This table contains 7 crystals of space group Cmmm. Their formation energy and minimum direct gap were computed in VASP 6.6.1 with PBE. Unlike the other columns, the mean atomic mass follows directly from the formula.

<table>
<tr><th>crystal</th><th>formation energy (eV/atom)</th><th>mean atomic mass (u)</th><th>minimum direct gap (eV)</th></tr>
<tr><td>MoTeO6</td><td>-1.34</td><td>39.9</td><td>0.70</td></tr>
<tr><td>Na2YTe2F</td><td>-1.67</td><td>68.2</td><td>1.33</td></tr>
<tr><td>Pb2Br2O</td><td>-0.92</td><td>118.0</td><td>1.64</td></tr>
<tr><td>ZrTiO4</td><td>-3.19</td><td>33.8</td><td>2.21</td></tr>
<tr><td>ZrHf2SnO8</td><td>-3.02</td><td>57.9</td><td>2.70</td></tr>
<tr><td>Ba4MgZr5O15</td><td>-3.14</td><td>50.8</td><td>2.98</td></tr>
<tr><td>Lu3TaO7</td><td>-3.40</td><td>74.4</td><td>3.22</td></tr>
</table>

The smallest minimum direct gap was calculated for MoTeO6 and the largest for Lu3TaO7, with values of 0.70 eV and 3.22 eV respectively. A tendency is seen for the minimum direct gap to fall as the formation energy rises: a higher formation energy mostly goes with a smaller minimum direct gap. One exception is given by Pb2Br2O, whose formation energy (-0.92 eV/atom) is higher than that of MoTeO6 (-1.34 eV/atom) while its minimum direct gap (1.64 eV) is larger than that of MoTeO6 (0.70 eV). Averaged over the 3 crystals that contain zirconium, the minimum direct gap is 2.63 eV, while the remaining crystals average 1.72 eV.